The effective electron mass and band gap of 12 crystals of space group P4/mmm are listed in the table below. All values were calculated at the PBE level with CP2K. The crystal structures had been relaxed beforehand with PBEsol.

| crystal | electron mass (mₑ) | band gap (eV) |
|---|---|---|
| Ba3ZrTi2O9 | 0.63 | 1.772 |
| Sc2AlGaN4 | 0.30 | 0.381 |
| Sr2CaSn3O9 | 0.19 | 1.266 |
| Sr2CrHgS4 | 0.51 | 0.568 |
| NbInPb2O6 | 0.44 | 0.925 |
| Ca2TaAlO6 | 0.41 | 1.804 |
| YAl2InN4 | 0.16 | 0.877 |
| NbInSn2O6 | 0.43 | 1.165 |
| Ca2ZrSnO6 | 0.32 | 2.870 |
| NbInGe2O6 | 0.26 | 0.755 |
| HfSn2Pb3O9 | 0.32 | 1.853 |
| Na2TaNbO6 | 0.40 | 1.667 |

When the band gap is compared with the effective electron mass, no clear pattern emerges. These calculations do not reveal whether each of the crystals can be produced. Several of them have so far been described only on paper.